The transverse speed of sound and density of crystals of space group Pm

For 13 crystals of space group Pm, the following table gives the transverse speed of sound and density as calculated with MACE-MPA-0 in MACE 0.3.16.

```
crystal       transverse speed of sound (km/s)  density (g/cm³)
Cd3Ni2Ag2Sn3                             1.559             8.28
Zn2Cd2Se3S                               1.939             5.00
Lu4S3O3                                  1.991             7.60
Al2Ni2Cu3Ag3                             2.174             7.98
NiPdPt6Si8                               2.481            10.95
Fe2Ni5Pd4Pt                              2.617            10.76
TiCo2PtSi4                               2.664             7.29
Sc2GaAsN4                                2.670             4.44
NiPd2IrSi4                               2.859             8.49
Co6Ni2SiGe3                              2.992             8.71
Ni7PtSi6Ge2                              3.040             7.39
PtRu3Si3Ge                               3.169             9.43
Ti4Ni3IrSi4                              3.535             6.82
```

The transverse speed of sound ranges from 1.559 km/s for Cd3Ni2Ag2Sn3 to 3.535 km/s for Ti4Ni3IrSi4. The table shows no clear relation between the density and the transverse speed of sound. The mean transverse speed of sound is 2.963 km/s among the 7 crystals that contain silicon and 2.158 km/s among the others.